## Calculated defect formation energy and maximum gap near the Fermi level across oxygen interstitials

This table covers 9 oxygen interstitials. Its columns show the defect formation energy and maximum gap near the Fermi level. Each value is the result of a calculation with PBEsol, done in Quantum ESPRESSO.

| crystal | crystal structure | defect | defect formation energy (eV) | max. gap near the Fermi level (eV) |
|---|---|---|---|---|
| BaNaZrNbO6 | F-43m | O interstitial, cell of 31 atoms | 2.9 | 0.72 |
| TiSi3O8 | P2/m | O interstitial, cell of 49 atoms | 2.8 | 1.22 |
| Si2GeN4 | P2_1/m | O interstitial, cell of 29 atoms | 1.2 | 3.45 |
| TiO2 | I4_1/amd | O interstitial, cell of 31 atoms | 1.1 | 2.38 |
| MgZn3O4 | Pm | O interstitial, cell of 33 atoms | 1.3 | 1.46 |
| ScTaPb2O6 | Amm2 | O interstitial, cell of 31 atoms | 0.8 | 2.57 |
| SiGeO4 | C222_1 | O interstitial, cell of 25 atoms | 1.8 | 3.50 |
| Al2CS | R3m | O interstitial, cell of 29 atoms | -1.4 | 0.81 |
| Al2Ru | Fddd | O interstitial, cell of 25 atoms | -0.4 | 0.37 |

The defect formation energy ranges from -1.4 eV for the O interstitial in Al2CS up to 2.9 eV for the O interstitial in BaNaZrNbO6. There is no obvious pattern between the defect formation energy and the maximum gap near the Fermi level in these data. 6 crystals in the table contain oxygen. Their mean defect formation energy is 1.8 eV. For the rest, it is -0.2 eV.